### Computed maximum shift of a host atom, outward shift of the neighbours and density of states near the Fermi level of point defects in crystals that contain copper

Listed are 15 point defects in crystals that contain copper with their maximum shift of a host atom, outward shift of the neighbours and density of states near the Fermi level, all calculated with PBEsol as implemented in VASP.

| crystal | crystal structure | defect | max. shift of a host atom (Å) | mean outward shift of neighbours (Å) | DOS within 0.4 eV of the Fermi level (states/eV per atom) |
|---|---|---|---|---|---|
| CuO | P4_2/mmc | Cu vacancy, +1.5% biaxial strain in the (001) plane, cell of 31 atoms | 0.22 | 0.21 | 0.526 |
| CaCuP | P6_3/mmc | P vacancy, cell of 23 atoms | 0.12 | 0.12 | 0.334 |
| Cu3Ag | Cu3Au type | Ag-on-Cu antisite, cell of 32 atoms | 0.06 | 0.05 | 0.304 |
| Ba2LaTaCu2O8 | P4/mmm | Ba vacancy, cell of 27 atoms | 0.21 | 0.05 | 0.382 |
| Al4Cu4PdSn | Cm | Al-on-Cu antisite (next to 4 Al, 3 Cu, 1 Pd and 2 Sn), cell of 30 atoms | 0.14 | 0.05 | 0.255 |
| ScZrCu2 | P4/mmm | Sc-on-Cu antisite, cell of 32 atoms | 0.15 | 0.02 | 1.069 |
| Al4CuRu | I422 | Ru-on-Cu antisite, cell of 24 atoms | 0.08 | 0.00 | 0.492 |
| TiNbAl5Cu | P4/mmm | Cu vacancy, cell of 31 atoms | 0.05 | 0.00 | 0.707 |
| LiInCuAu | F-43m | Cu-on-Li antisite, cell of 32 atoms | 0.02 | -0.02 | 0.274 |
| NiCu7 | Fm-3m | Ni vacancy, cell of 31 atoms | 0.02 | -0.02 | 0.379 |
| Cu4SbAs | P4mm | Cu vacancy (next to 1 As, 4 Cu and 4 Sb), cell of 23 atoms | 0.06 | -0.02 | 0.318 |
| GaCuS2 | P4/mmm | Cu-on-S antisite (next to 2 Cu and 4 Ga), cell of 32 atoms | 0.07 | -0.03 | 0.371 |
| MgCuSi | P-62m | Mg vacancy, cell of 26 atoms | 0.34 | -0.05 | 0.401 |
| Cu6AsP | P4/mmm | Cu vacancy (next to 8 Cu and 4 P), cell of 31 atoms | 0.10 | -0.06 | 0.316 |
| Mg3Cu5 | C222 | Mg vacancy (next to 10 Cu and 2 Mg), cell of 31 atoms | 0.76 | -0.10 | 0.311 |

In this set, maximum shifts of a host atom and densities of states near the Fermi level vary without any clear connection.